## Calculated minimum direct gaps for crystals that contain tellurium

Calculated minimum direct gaps for 8 crystals that contain tellurium are tabulated here. Method: vdW-DF-cx, program: VASP. Structures were relaxed beforehand with PBEsol. The mean atomic mass is not a calculated result. It follows from the formula.

| crystal | minimum direct gap (eV) | mean atomic mass (u) |
|---|---|---|
| PbTe (rock salt) | 0.681 | 167.4 |
| CdPbTe2 (P3m1) | 1.311 | 143.7 |
| CdTe (wurtzite) | 0.729 | 120.0 |
| Na2CdSnTe4 (I-42m) | 0.400 | 98.4 |
| GaCu2BTe4 (I-4) | 0.937 | 89.8 |
| Sc2GeTe3Se (Imm2) | 0.235 | 89.2 |
| MgTe (wurtzite) | 2.526 | 76.0 |
| Mg3HgTeS3 (Cm) | 1.042 | 62.2 |

In this set, the mean atomic mass does not follow the minimum direct gap in any clear way.